We calculate the effective hole mass, effective electron mass and lattice parameter a of 14 crystals of space group P3m1 that contain nitrogen with PBE, using VASP, and collect the results in the table below.

```
crystal,hole mass (mₑ),electron mass (mₑ),a (Å)
YAlIn2N4,0.338,0.1,3.5302
Al3GaIn2N6,0.667,0.2,3.2816
Y2GaN3,2.334,0.2,3.6867
YGaBN3,0.606,0.2,3.2293
Al5GaIn2N8,0.782,0.2,3.2415
ScAl3Ga2N6,0.612,0.3,3.2166
Y3Sc2GaN6,0.528,0.3,3.3299
Al5Ga2BN8,0.728,0.3,3.0952
Sc5AlIn2N8,0.966,0.3,3.5232
YAl5N6,0.928,0.4,3.2185
YAl2BN4,0.693,0.4,3.1561
ScAl2BN4,1.025,0.8,3.1035
Al2InB3N6,0.949,0.8,2.9316
ScAl4GaN6,0.755,1.0,3.1995
```

The lattice parameter a ranges from 2.9316 Å for Al2InB3N6 to 3.6867 Å for Y2GaN3. Crystals with a larger effective electron mass mostly have a smaller lattice parameter a.

The tendency does not hold for Sc5AlIn2N8 and YGaBN3. With 0.3 mₑ against 0.2 mₑ, Sc5AlIn2N8 has the larger effective electron mass, yet its lattice parameter a (3.5232 Å) is larger than that of YGaBN3 (3.2293 Å). YAl5N6 and Al5Ga2BN8 likewise go against it. With 0.4 mₑ, YAl5N6 has a larger effective electron mass than Al5Ga2BN8 with 0.3 mₑ, yet the lattice parameter a of YAl5N6 (3.2185 Å) is larger than that of Al5Ga2BN8 (3.0952 Å). A mean lattice parameter a of 3.1031 Å holds for the 5 crystals that contain boron, against 3.3586 Å for the remaining ones.